For 7 crystals of space group R3m, the Debye temperature, basal-plane phonon-limited hole mobility at 300 K, bulk modulus and volume per atom were calculated with PBEsol, using Quantum ESPRESSO 7.5, and are collected in the table that follows. For the mobility, the bands were fitted to HSE06 in VASP, and the electron–phonon couplings come from a GGA in Quantum ESPRESSO.

```
crystal  elastic Debye temperature (K)  basal-plane phonon-limited hole mobility at 300 K (cm²/(V s))  bulk modulus (GPa)  volume per atom (Å³)
GaInP2                           347.9                                                         283.43                  74                 22.74
GaAlP2                           471.9                                                         159.67                  86                 20.29
AlBAs2                           468.7                                                         856.84                  91                 18.09
AlBP2                            689.6                                                         369.26                 108                 15.82
GaInN2                           456.6                                                         111.17                 155                 13.42
InAlN2                           524.4                                                          66.93                 162                 12.85
AlBN2                           1070.0                                                          52.67                 253                  8.19
```

Of the crystals in the table, AlBAs2 has the highest basal-plane phonon-limited hole mobility at 300 K, at 856.84 cm²/(V s), and AlBN2 the lowest, at 52.67 cm²/(V s). A general tendency may be observed here: the higher the basal-plane phonon-limited hole mobility at 300 K, the lower, as a rule, the bulk modulus. Consider, as a counterexample, AlBAs2 and GaInP2. The basal-plane phonon-limited hole mobility at 300 K is 856.84 cm²/(V s) for AlBAs2 and 283.43 cm²/(V s) for GaInP2, whereas the bulk modulus is 91 GPa and 74 GPa, so the bulk modulus of AlBAs2 is higher despite its higher basal-plane phonon-limited hole mobility at 300 K. The basal-plane phonon-limited hole mobility at 300 K increases steadily along AlBN2 52.67 cm²/(V s), AlBP2 369.26 cm²/(V s), AlBAs2 856.84 cm²/(V s), where one element is replaced by the next one down its group.